## Films with (11-20) faces: calculated ionisation energy, minimum direct gap and electron affinity

For 9 films with (11-20) faces, the ionisation energy, minimum direct gap and electron affinity were calculated in the unnamed plane-wave code at the PBE0 level and are listed below. Prior to the calculations, each structure was relaxed with PBE.

```
crystal             crystal structure             film  ionisation energy (eV)  minimum direct gap (eV)  electron affinity (eV)
Ga3InSb4(11-20)                   R3m           11.2 Å                     5.2                     1.61                    3.57
Ga2InAs2P(11-20)                 P3m1            6.2 Å                     5.8                     1.99                    4.13
Cd3Hg2SeS4(11-20)                 R3m            8.5 Å                     6.7                     2.65                    4.06
Sc2SeC(11-20)                     R3m            5.7 Å                     4.3                     2.11                    2.22
KYF4(11-20)                      R-3m            4.0 Å                     9.8                     9.12                    0.67
Ga5As2P3(11-20)                   R3m            7.9 Å                     6.0                     2.99                    3.46
In2CS(11-20)                      R3m            5.8 Å                     5.5                     1.68                    3.81
Si5Sn(11-20)                     P3m1  6.0 Å, H-capped                     5.6                     2.80                    2.81
Zn2Cd2Te3Se(11-20)                R3m           11.1 Å                     6.2                     2.72                    3.46
```

- Minimum direct gap and ionisation energy tend to rise together here, with some exceptions.
- One exception: Sc2SeC(11-20) has the larger minimum direct gap (2.11 eV against 1.68 eV for In2CS(11-20)), yet its ionisation energy (4.3 eV) is lower than that of In2CS(11-20) (5.5 eV).
- Mean minimum direct gap: 1.76 eV for the 3 crystals that contain indium, 3.73 eV for all others.
- The largest minimum direct gap in the table belongs to KYF4(11-20) (9.12 eV), the smallest to Ga3InSb4(11-20) (1.61 eV).